Poisson's ratio, longitudinal speed of sound, volume per atom and Debye temperature for a set of crystals with the cubic perovskite structure

Calculations with VASP at the PBEsol level furnish the Poisson's ratio, longitudinal speed of sound, volume per atom and Debye temperature of the 12 crystals with the cubic perovskite structure collected in the following table.

| crystal | Poisson's ratio | longitudinal speed of sound (km/s) | volume per atom (Å³) | elastic Debye temperature (K) |
|---|---|---|---|---|
| NaMgF3 | 0.2515 | 6.85 | 11.85 | 572.4 |
| SrRuO3 | 0.3090 | 6.63 | 11.96 | 507.1 |
| BaLiH3 | 0.1149 | 4.97 | 12.18 | 464.7 |
| KMgH3 | 0.1509 | 6.84 | 12.56 | 616.8 |
| KCoF3 | 0.3326 | 5.68 | 13.07 | 403.7 |
| BaSnO3 | 0.2368 | 6.23 | 14.04 | 500.6 |
| TlBiO3 | 0.2847 | 4.33 | 15.30 | 317.9 |
| BaLiCl3 | 0.2490 | 4.31 | 21.98 | 294.2 |
| SrHfS3 | 0.2893 | 5.21 | 23.71 | 328.2 |
| CsHgBr3 | 0.3422 | 2.75 | 34.13 | 139.0 |
| CsSnBr3 | 0.3171 | 2.88 | 38.09 | 147.1 |
| KGeI3 | 0.2631 | 2.97 | 38.81 | 164.4 |

Of the crystals in the table, KGeI3 has the largest volume per atom, at 38.81 Å³, and NaMgF3 the smallest, at 11.85 Å³. In most cases, the crystal with the larger volume per atom of a given pair is the one with the lower Debye temperature. Compare KMgH3 with SrRuO3. With 12.56 Å³ against 11.96 Å³, KMgH3 has a larger volume per atom, yet its Debye temperature of 616.8 K is higher than the 507.1 K of SrRuO3.